### Table of band gap and electron affinity for films that contain lead

For 10 films that contain lead, the table gives the band gap and electron affinity as calculated with LDA in Quantum ESPRESSO 7.5. All structures used here had first been relaxed with PBEsol.

| crystal | crystal structure | film | band gap (eV) | electron affinity (eV) |
|---|---|---|---|---|
| PbF2(111) | fluorite | 10.2 Å | 4.107 | 2.8 |
| ZnPbS2(010) | Cm | 3.7 Å | 2.437 | 3.3 |
| BaSn2PbS4(010) | – | 12 Å, Pb at the surface | 1.684 | 3.5 |
| PbS(001) | rock salt | 5.9 Å | 1.510 | 3.1 |
| Pb2TeS(11-20) | R-3m | 8.7 Å | 0.992 | 3.9 |
| PbTe(001) | rock salt | 9.6 Å | 0.726 | 4.0 |
| Pb3TeSeS(110) | I4mm | 9.3 Å | 0.619 | 4.0 |
| CdPbTe2(11-20) | R-3m | 8.8 Å | 0.444 | 4.5 |
| Sn2PbTe3(001) | – | 10 Å, Sn at the surface | 0.297 | 4.3 |
| RuPbO4(100) | P-42_1m | 4.7 Å | 0.239 | 5.5 |

The band gap ranges from 0.239 eV for RuPbO4(100) to 4.107 eV for PbF2(111). A larger band gap is, for the most part, accompanied by a smaller electron affinity. ZnPbS2(010) and PbS(001) depart from this pattern. The band gap is larger for ZnPbS2(010) (2.437 eV) than for PbS(001) (1.510 eV), yet the electron affinity of ZnPbS2(010), at 3.3 eV, is larger than the 3.1 eV found for PbS(001).